The table holds calculated density and volume per atom. It covers 8 crystals that contain oxygen. The method is PBEsol+rVV10, and the program is VASP. The mean atomic mass follows directly from the formula of each crystal.

| crystal | density (g/cm³) | volume per atom (Å³) | mean atomic mass (u) |
|---|---|---|---|
| NiO (rock salt) | 7.15 | 8.7 | 37 |
| BPO4 (I-4) | 2.78 | 10.5 | 18 |
| SnO2 (rutile) | 6.86 | 12.2 | 50 |
| Cu2O (Pn-3m) | 6.31 | 12.6 | 48 |
| BaTiO3 (P4mm) | 6.08 | 12.7 | 47 |
| CaO (I4_1md) | 3.46 | 13.4 | 28 |
| WO3 (P4/nmm) | 6.93 | 13.9 | 58 |
| Eu2O3 (P-3m1) | 8.39 | 13.9 | 70 |

The density ranges from 2.78 g/cm³ for BPO4 to 8.39 g/cm³ for Eu2O3. Crystals with a higher density mostly have a higher mean atomic mass as well.

Compare NiO with SnO2. The density of NiO, 7.15 g/cm³, is higher than the 6.86 g/cm³ of SnO2. The mean atomic mass of NiO, 37 u, is lower than the 50 u of SnO2. This goes against the tendency. SnO2 is less dense than NiO despite heavier atoms. The reason is volume. Each atom of SnO2 occupies 12.2 Å³, and each atom of NiO occupies 8.7 Å³.